# Density of states near the Fermi level and work function of films with (110) faces

Calculations with PBE+D3(BJ) in GPAW gave the density of states near the Fermi level and work function of 8 films with (110) faces. The table below shows the results. The crystal structures had been relaxed with PBEsol before these calculations.

| crystal | crystal structure | film | DOS within 0.2 eV of the Fermi level (states/eV per atom) | work function (eV) |
|---|---|---|---|---|
| BeAlB(110) | half-Heusler | 8.7 Å | 0.11 | 4.530 |
| MgAgSb(110) | half-Heusler | 6.9 Å | 0.23 | 4.379 |
| InN(110) | – | 8 Å, In at the surface | 0.24 | 4.428 |
| Mg2Sn(110) | antifluorite | 7.1 Å | 0.25 | 4.112 |
| Ga2In3N5(110) | – | 8 Å, Ga at the surface | 0.29 | 5.167 |
| Al2Cu(110) | Pmmm | 8.7 Å | 0.41 | 4.247 |
| Ba3Sr(110) | Fm-3m | 6.8 Å | 1.48 | 2.433 |
| Ca(110) | fcc | 5.8 Å | 1.62 | 2.817 |

Among these crystals, the work function is largest for Ga2In3N5(110) and smallest for Ba3Sr(110). The values are 5.167 eV and 2.433 eV. The table shows a tendency. The larger the work function, the lower the density of states near the Fermi level, in most cases. Ga2In3N5(110) goes against this tendency when set beside MgAgSb(110). Its work function is larger (5.167 eV against 4.379 eV). Its density of states near the Fermi level is higher (0.29 states/eV per atom against 0.23 states/eV per atom).